Longitudinal speed of sound, elastic constant C13 and band gap of crystals that contain indium: calculated values

This table contains 10 crystals that contain indium. For each, the longitudinal speed of sound, elastic constant C13 and band gap were calculated with PBEsol in the unnamed code.

| crystal | longitudinal speed of sound (km/s) | C13 (GPa) | band gap (eV) |
|---|---|---|---|
| In3Bi2P (P3m1) | 3.1 | 27 | 0.0 |
| AlIn2Sb3 (P-3m1) | 3.4 | 54 | 0.0 |
| Ga3In2Sb5 (I-4m2) | 3.8 | 36 | 0.0 |
| InNi2Cu (I4/mmm) | 5.1 | 148 | 0.0 |
| InNi6Sn (P-6m2) | 5.3 | 124 | 0.0 |
| InCuO2 (P6_3/mmc) | 5.4 | 109 | 0.4 |
| In2O3 (R-3) | 5.5 | 74 | 1.2 |
| AlIn3N4 (P3m1) | 6.1 | 96 | 0.2 |
| YGa2InO6 (P-3m1) | 6.8 | 142 | 1.9 |
| ScInN2 (P4/mmm) | 7.4 | 128 | 0.6 |

Averaged over the 3 crystals that contain oxygen, the band gap is 1.2 eV. For the remaining crystals it is 0.1 eV. Crystals with a higher longitudinal speed of sound tend to have a larger band gap. Compared with InCuO2, AlIn3N4 has a higher longitudinal speed of sound (6.1 km/s against 5.4 km/s) but a band gap that is smaller (0.2 eV against 0.4 eV). This pair runs against the tendency.